Table of band gaps for crystals of three elements

The table below gives the band gaps of 13 crystals of three elements, as calculated with DD-r2SCANH in the unnamed plane-wave code. The crystal structures had previously been relaxed with HSE06+D3, and these calculations were made on the relaxed structures. The mean atomic mass given in the table is determined by the composition alone and does not derive from the calculations.

| crystal | mean atomic mass (u) | band gap (eV) |
|---|---|---|
| Zr3Se5S (R3) | 77.8 | 1.2 |
| ZrSeS (P1) | 67.4 | 1.5 |
| Zr3SeS5 (R3) | 57.0 | 1.9 |
| Ga4Se3S (Cm) | 68.5 | 2.5 |
| Ga4Se3S (Pm) | 68.5 | 2.5 |
| TeH3C4 (P2_1/c) | 22.3 | 3.7 |
| H3SeC4 (P2_1/c) | 16.3 | 4.4 |
| H3C4S (P2_1/c) | 10.4 | 4.8 |
| H3C4O (P2_1/c) | 8.4 | 5.3 |
| HgH6C2 (P2_1/c) | 25.6 | 6.9 |
| ZnH6C2 (P2_1/c) | 10.6 | 7.3 |
| SeCO (R3m) | 35.7 | 7.4 |
| CSO (R3m) | 20.0 | 8.6 |

The band gap ranges from 1.2 eV for Zr3Se5S to 8.6 eV for CSO. The mean atomic mass generally decreases as the band gap increases. Where the band gap is larger, the mean atomic mass is for the most part lower. An exception is found in SeCO and H3SeC4. The band gap of SeCO is larger (7.4 eV against 4.4 eV), but its mean atomic mass, at 35.7 u, is higher than that of H3SeC4, at 16.3 u. Another departure concerns CSO and H3C4O. Although CSO possesses the larger band gap of the two, 8.6 eV as opposed to 5.3 eV, its mean atomic mass of 20.0 u is higher than that of H3C4O, which is 8.4 u. Of the crystals listed, 8 contain carbon. Their mean band gap is 6.0 eV, compared with 1.9 eV for the others.